The table lists the formation energies of 10 crystals of space group R-3m, calculated with RPA@r2SCAN in VASP. Before the properties were calculated, each structure had been relaxed at the HSE06 level. The mean atomic mass in the table was obtained from the chemical formula and was not a result of the calculations.

| crystal | formation energy (eV/atom) | mean atomic mass (u) |
|---|---|---|
| NaN3 | 0.0216 | 16.3 |
| KN3 | 0.0028 | 20.3 |
| NbAgN2 | −0.3083 | 57.2 |
| NbCuN2 | −0.4281 | 46.1 |
| ScCuS2 | −1.4871 | 43.2 |
| NaGaO2 | −2.1054 | 31.2 |
| AlAgO2 | −2.2149 | 41.7 |
| ScAuO2 | −2.4074 | 68.5 |
| NaScO2 | −2.8685 | 25.0 |
| LiScO2 | −3.1072 | 21.0 |

The data gave no indication that the formation energy and the mean atomic mass were related.